We start with 11 crystals of space group R3. Their volume per atom and density were calculated with CHGNet 0.3.0 in the chgnet package, and the table shows the results. The column with the mean atomic mass follows from the formula alone, not from the calculations.

```
crystal	volume per atom (Å³)	mean atomic mass (u)	density (g/cm³)
KNiP3O9	15.2	23.9	2.62
Si7Sn	20.3	39.4	3.22
Ti3VO6	10.7	29.1	4.52
ScAlGa2O6	10.1	30.7	5.05
Ti2CdNiO6	11.2	36.3	5.37
WGe3Pb3O12	18.1	64.0	5.86
Mn2BiAsO6	13.4	49.0	6.07
Ga2InBiO6	12.4	55.9	7.52
Al4Ni3Pt	13.1	59.9	7.57
Hf2FeNiO6	11.8	56.8	8.00
VIr3O6	10.9	72.4	10.99
```

If you compare the volume per atom with the density crystal by crystal, no clear trend appears. The relation we use throughout is simple. Density is the mean atomic mass over the volume per atom, and with units of u and Å³ the result must be multiplied by 1.6605 to give g/cm³.